GPAW 26.7.0 calculations with r2SCAN gave the density, mean nearest-neighbour distance and band gap of the 10 crystals that contain zinc in the table.

\begin{tabular}{lrrrr}
\hline
crystal & structure & density (g/cm³) & mean nearest-neighbour distance (Å) & band gap (eV) \\
\hline
Hf2ZnSi & P4/mmm & 10.591 & 2.84 & 0.0 \\
ZnCu2Ge & Heusler & 8.193 & 2.59 & 0.0 \\
CeZnCu & Imm2 & 7.712 & 2.74 & 0.0 \\
Zn3Sn & Cu3Au type & 7.411 & 2.92 & 0.0 \\
BaSrZnWO6 & F-43m & 7.269 & 2.12 & 3.4 \\
MgZnCdHgSe4 & Pm & 5.588 & 2.53 & 1.1 \\
Zn3CdTe2SeS & P3m1 & 5.368 & 2.52 & 0.3 \\
CaZnC2O6 & R-3 & 3.495 & 1.48 & 4.8 \\
NaZnH3 & cubic perovskite & 3.178 & 1.96 & 0.0 \\
Ca2ZnP2 & I4/mmm & 2.652 & 2.47 & 0.6 \\
\hline
\end{tabular}

Zn3Sn has the largest mean nearest-neighbour distance in the table (2.92 Å), and CaZnC2O6 has the smallest mean nearest-neighbour distance (1.48 Å). On the whole, the mean nearest-neighbour distance is larger for crystals whose density is higher.

An exception: ZnCu2Ge has a higher density than Zn3Sn (8.193 g/cm³ against 7.411 g/cm³), yet its mean nearest-neighbour distance is smaller (2.59 Å against 2.92 Å). Although Zn3Sn and BaSrZnWO6 almost match in density, at 7.411 g/cm³ and 7.269 g/cm³, their mean nearest-neighbour distances differ clearly, at 2.92 Å and 2.12 Å.